**Tabulated mean nearest-neighbour distance, electron affinity and minimum direct gap of films that contain scandium**

Calculations with PBEsol in the unnamed code provided the mean nearest-neighbour distance, electron affinity and minimum direct gap of 9 films that contain scandium, which are listed in the table below.

```
crystal               crystal structure                   film  mean nearest-neighbour distance (Å)  electron affinity (eV)  minimum direct gap (eV)
Sc3AlN4(010)                       C2/m                  4.6 Å                                 2.01                     3.3                      0.4
Sc2InN3(10-10)                    P-3m1                 11.2 Å                                 2.12                     3.4                      0.4
ScPdSb(110)                half-Heusler                  4.4 Å                                 2.57                     3.5                      0.5
YSc3InN5(110)                      I4mm                  4.6 Å                                 2.16                     2.5                      0.8
Sc2GaN3(100)                     Cmc2_1                 16.1 Å                                 2.00                     1.9                      1.1
Sc5Al5In10P4N16(010)                  –  8 Å, P at the surface                                 2.02                     4.4                      1.2
ScAlN2(010)                      Pna2_1                  6.8 Å                                 1.89                     2.1                      2.4
ScVO4(101)                       I4_1/a                  8.8 Å                                 1.77                     3.9                      2.7
ScZnGaO4(11-20)                     R3m                  6.5 Å                                 1.91                     3.5                      2.8
```

The 6 crystals that contain nitrogen have a mean minimum direct gap of 1.1 eV, while the others average 2.0 eV. In general, a larger mean nearest-neighbour distance goes with a smaller minimum direct gap, although the trend is not strict. YSc3InN5(110) and Sc3AlN4(010) run against this tendency. YSc3InN5(110) has the larger mean nearest-neighbour distance of the two (2.16 Å and 2.01 Å), while its minimum direct gap is larger (0.8 eV and 0.4 eV).